Crystals with the rutile structure and their lattice parameter a and density

This table covers lattice parameter a and density for 8 crystals with the rutile structure. The numbers come from calculations. They were run in GPAW 26.7.0 with r2SCAN. One column is not computed: the mean atomic mass. It is taken from the formula.

```
crystal	a (Å)	mean atomic mass (u)	density (g/cm³)
ZnH2	4.3196	22.47	4.4
MoO2	4.6308	42.65	6.2
RuS2	5.3441	55.06	5.3
OsSe2	5.6105	116.06	9.5
MoS2	5.8390	53.36	4.8
SiSe2	6.0989	62.01	4.7
MoSe2	6.1576	84.63	6.5
CrBr2	6.7624	70.60	4.2
```

CrBr2 has the largest lattice parameter a in the table, at 6.7624 Å. ZnH2 has the smallest, at 4.3196 Å. There is a trend here. Where the lattice parameter a is larger, the mean atomic mass is mostly higher as well. SiSe2 and OsSe2 break this trend. SiSe2 has the larger lattice parameter a of the two, 6.0989 Å against 5.6105 Å. Yet its mean atomic mass is lower: 62.01 u against 116.06 u.